### On the density of states near the Fermi level, degree of spin polarisation near the Fermi level and maximum atomic spin moment of crystals that contain copper

In the table that follows, 16 crystals that contain copper are listed together with their density of states near the Fermi level, degree of spin polarisation near the Fermi level and maximum atomic spin moment, as calculated with LDA in GPAW. The crystal structures had been relaxed beforehand with PBE. Whether each of these crystals can actually be made is not established by such calculations. Some are known only as computed structures.

\begin{tabular}{lrrr}
\hline
crystal & DOS within 0.2 eV of the Fermi level (states/eV per atom) & degree of spin polarisation (\%) & max. spin moment of an atom (μB) \\
\hline
CuRh2 (I4/mcm) & 1.76 & 4.95 & 0.61 \\
MnAl2Cu (P4/mmm) & 0.45 & 14.72 & 2.03 \\
Mn2FeCuSb2 (R3m) & 0.46 & 98.63 & 3.53 \\
CrAlInCu (P4mm) & 0.56 & 14.23 & 2.08 \\
Co5Cu (P-6m2) & 0.85 & 58.42 & 1.58 \\
Co2CuRu (P-6m2) & 1.02 & 20.74 & 1.15 \\
Co3Ni4Cu3 (P4mm) & 1.01 & 55.35 & 1.66 \\
CoNi2Cu3 (Pmmm) & 0.85 & 54.50 & 1.66 \\
Co7Cu (P4/mmm) & 1.17 & 71.13 & 1.65 \\
Fe2CuAuBi2 (P-4m2) & 1.05 & 59.76 & 2.43 \\
TiCoCuRu (P4mm) & 1.16 & 48.41 & 0.92 \\
Co2NiCu (P-6m2) & 0.99 & 64.81 & 1.61 \\
MnCuSe2 (P3m1) & 0.54 & 59.15 & 3.80 \\
MnAlInCu (P4mm) & 0.44 & 1.91 & 2.45 \\
MnCu2SnS4 (I-42m) & 0.16 & 20.78 & 3.96 \\
Co9Cu (Amm2) & 0.82 & 59.35 & 1.59 \\
\hline
\end{tabular}

As a rule, though not without exceptions, the crystals with the larger maximum atomic spin moments are those with the lower densities of states near the Fermi level. An exception is provided by Fe2CuAuBi2 and Co9Cu. The maximum atomic spin moment is larger for Fe2CuAuBi2, at 2.43 μB compared with 1.59 μB, yet the density of states near the Fermi level of Fe2CuAuBi2 is higher, at 1.05 states/eV per atom compared with 0.82 states/eV per atom. Co7Cu and Co5Cu constitute a further case in which the tendency is not obeyed. Despite the larger maximum atomic spin moment of Co7Cu (1.65 μB, as against 1.58 μB), the density of states near the Fermi level calculated for Co7Cu, 1.17 states/eV per atom, is higher than the 0.85 states/eV per atom of Co5Cu. Of all entries, the density of states near the Fermi level of CuRh2 is the highest, with 1.76 states/eV per atom. The density of states near the Fermi level of MnCu2SnS4 is the lowest, with 0.16 states/eV per atom. A mean density of states near the Fermi level of 0.41 states/eV per atom is obtained for the 5 crystals that contain manganese, as compared with 1.02 states/eV per atom for the others.